**Table of formation energy and volume per atom for crystals of space group Pm-3m**

For each of 14 crystals of space group Pm-3m, the formation energy and volume per atom were calculated with r2SCAN+rVV10 using the unnamed code and are given in the table below.

| crystal | formation energy (eV/atom) | volume per atom (Å³) |
|---|---|---|
| SrEu3O4 | -3.1036 | 16.1 |
| SrCo3O4 | -1.1403 | 11.3 |
| Yb3SnO | -1.8375 | 21.2 |
| Ti4C3N | -1.3400 | 9.9 |
| Ca3SnO | -1.8476 | 22.1 |
| SnPb3Te4 | -0.4351 | 33.6 |
| Sc3InO | -1.6724 | 17.3 |
| Sn3PbTe4 | -0.3280 | 32.4 |
| Al8NiAg7 | 0.0027 | 15.5 |
| Zn4Se3S | -0.5781 | 17.9 |
| Sc3AlO | -1.6195 | 16.6 |
| Sc3GaO | -1.6981 | 16.2 |
| SnPb3O | -0.3341 | 25.2 |
| SrCd3O4 | -1.7014 | 13.9 |

No clear relation between the volume per atom and the formation energy is apparent in these data. Series with one element exchanged down a group: Sc3AlO 16.6 Å³, Sc3GaO 16.2 Å³, Sc3InO 17.3 Å³. The volume per atom follows no single direction.